Calculated lattice parameter a and density of crystals with the rock-salt structure

The table lists the lattice parameter a and density of 8 crystals with the rock-salt structure, as calculated at the revTPSS level with VASP. The column for the mean atomic mass is given by the formula and does not depend on the calculations.

| crystal | mean atomic mass (u) | a (Å) | density (g/cm³) |
|---|---|---|---|
| YBi | 149 | 6.281 | 7.985 |
| LaAs | 107 | 6.159 | 6.079 |
| PbSe | 143 | 6.143 | 8.199 |
| LaP | 85 | 6.034 | 5.137 |
| SnS | 75 | 5.791 | 5.158 |
| InP | 73 | 5.481 | 5.883 |
| LaN | 76 | 5.292 | 6.854 |
| NiS | 45 | 4.686 | 5.859 |

Of all entries, YBi has the largest lattice parameter a and NiS the smallest, with 6.281 Å and 4.686 Å respectively. A higher mean atomic mass is, in most cases, accompanied by a larger lattice parameter a. PbSe goes against this: its mean atomic mass is higher than that of LaAs (143 u against 107 u), yet its lattice parameter a is smaller (6.143 Å against 6.159 Å).